## Computed substitution energy and change in volume per atom of some point defects in crystals that contain aluminium

The table collects calculated substitution energy and change in volume per atom for 15 point defects in crystals that contain aluminium. The method was MACE-MPA-0, and the program MACE.

| crystal | crystal structure | defect | substitution energy (eV) | change in volume (%) |
|---|---|---|---|---|
| Al2Si | I4/mmm | Ni-doped, cell of 27 atoms | -0.99 | -0.3 |
| CrAlCo2 | Heusler | Mn-doped, cell of 32 atoms | -0.49 | 0.0 |
| TaAlCo2 | Heusler | Ir-doped, cell of 32 atoms | -0.42 | 1.2 |
| Al5Cu | P-3m1 | Au-doped, cell of 24 atoms | -0.41 | 1.5 |
| Al3Cu2PtIr2 | Cmm2 | Zn-doped, cell of 32 atoms | 0.16 | 0.0 |
| MnAl2Si | P6_3/mmc | Fe-doped, cell of 32 atoms | 0.38 | -0.3 |
| Li2AlPd | F-43m | Zn-doped, cell of 32 atoms | 0.39 | 0.2 |
| Y2Sc2AlN5 | R3m | S-doped, cell of 30 atoms | 0.73 | 3.0 |
| AlGaB2N4 | P3m1 | Zn-doped, cell of 32 atoms | 0.77 | 0.3 |
| Al4RuMo | Cmmm | Zn-doped, cell of 36 atoms | 0.92 | 0.0 |
| Zr3TaAl2C2 | P3m1 | B-doped, cell of 32 atoms | 1.04 | 0.8 |
| Ti6AlSiC4 | P-6m2 | B-doped, cell of 48 atoms | 1.46 | 0.7 |
| CrAlB3 | Cm | Ge-doped, cell of 30 atoms | 1.52 | 4.1 |
| AlH6ClO4 | C2/c | S-doped, cell of 48 atoms | 2.68 | -2.4 |
| Li2Al3AgO6 | C2/m | Ga-doped, cell of 36 atoms | 2.92 | 0.9 |

Looking down the column for change in volume per atom, we find the largest value for Ge-doped CrAlB3 (4.1 %) and the smallest for S-doped AlH6ClO4 (-2.4 %). The substitution energy and the change in volume per atom of these crystals do not appear to be related in any clear way.

All defects considered here are neutral. Their energies are given for atoms exchanged with the pure elements.